I ran GAM calculations in VASP for 14 point defects in crystals that contain oxygen, and the table gives the resulting maximum gap near the Fermi level and maximum atomic spin moment. The crystal structures had been relaxed with r2SCAN before these calculations.

```
crystal     crystal structure                            defect  max. gap near the Fermi level (eV)  max. spin moment of an atom (μB)
SiO2                     C2/c        Yb-doped, cell of 36 atoms                                4.86                               0.7
CaWO4                  I4_1/a        Sc-doped, cell of 48 atoms                                3.63                               0.3
BaAl2O4                P6_322        Cd-doped, cell of 42 atoms                                3.44                               0.2
In2Si2O7                 C2/m        Hg-doped, cell of 33 atoms                                2.57                               0.1
Sc3Al3WO12                 R3  O interstitial, cell of 39 atoms                                2.48                               0.7
CaAl2O4                P2_1/m                           3.12% P                                2.38                               0.3
YTaO4                    P2/c        Mo-doped, cell of 24 atoms                                2.15                               0.8
WSnO5                      C2        In-doped, cell of 28 atoms                                2.06                               0.7
GeO2                     Pbcn        Co-doped, cell of 24 atoms                                1.28                               3.0
Ga4CdO7                  C2/c        Ni-doped, cell of 24 atoms                                0.59                               1.8
Ta2NiO6              P4_2/mnm        Al-doped, cell of 36 atoms                                0.59                               1.4
TiVO3                     R3c       O vacancy, cell of 39 atoms                                0.36                               2.3
MnNiHO3                Cmc2_1      Ni vacancy, cell of 23 atoms                                0.31                               3.7
Bi2SeO2                I4/mmm                            10% Ru                                0.30                               0.9
```

In terms of maximum gap near the Fermi level, Yb-doped SiO2 was at the top with 4.86 eV and Bi2SeO2 with 10% Ru at the bottom with 0.30 eV. Crystals with a larger maximum atomic spin moment mostly had a smaller maximum gap near the Fermi level. Co-doped GeO2 and Bi2SeO2 with 10% Ru did not fit this. The maximum atomic spin moment of Co-doped GeO2 was larger (3.0 μB against 0.9 μB), but its maximum gap near the Fermi level was larger, 1.28 eV against 0.30 eV.